I used GPAW 26.7.0 with r2SCAN to calculate the formation energy and mean nearest-neighbour distance of the 15 crystals of space group C222 in this table. The mean atomic mass in the table is not a calculated result. It follows from the formula.

| crystal | formation energy (eV/atom) | mean nearest-neighbour distance (Å) | mean atomic mass (u) |
|---|---|---|---|
| CuAg3Au8 | 0.112 | 2.7003 | 163.58 |
| In8CuAg3 | −0.036 | 2.8501 | 108.81 |
| InBSb2 | 0.570 | 2.5761 | 92.29 |
| YNb2V4Sn6 | −0.289 | 2.8428 | 91.60 |
| In4Cu2AsPSe4 | −0.499 | 2.4988 | 84.01 |
| Ti2WGe6 | −0.244 | 2.6318 | 79.48 |
| In6AsP5 | −0.387 | 2.5618 | 76.56 |
| ZrTi3Se8 | −1.176 | 2.5427 | 72.22 |
| Al8Cu2PtRu | −0.376 | 2.5408 | 53.26 |
| Ti2TaAl6 | −0.126 | 2.7088 | 48.73 |
| Ti2TaVSi8 | −0.477 | 2.5065 | 46.03 |
| ZrTi3S8 | −1.446 | 2.4152 | 40.94 |
| ZrTiV2Si8 | −0.427 | 2.5151 | 38.80 |
| ZrTi3O8 | −3.391 | 1.9451 | 30.23 |
| Ti2GeO6 | −2.672 | 1.7729 | 29.37 |

On the whole, the formation energy is higher where the mean nearest-neighbour distance is larger. One pair that does not fit is YNb2V4Sn6 (mean nearest-neighbour distance 2.8428 Å, formation energy −0.289 eV/atom) and InBSb2 (mean nearest-neighbour distance 2.5761 Å, formation energy 0.570 eV/atom). The mean nearest-neighbour distance of YNb2V4Sn6 is larger, and still its formation energy is lower. The mean nearest-neighbour distance is almost equal for InBSb2 and ZrTi3Se8, 2.5761 Å against 2.5427 Å, yet the formation energy differs clearly, 0.570 eV/atom against −1.176 eV/atom.

Some of these crystals exist only on paper, and calculations of this kind cannot show which of them can be made.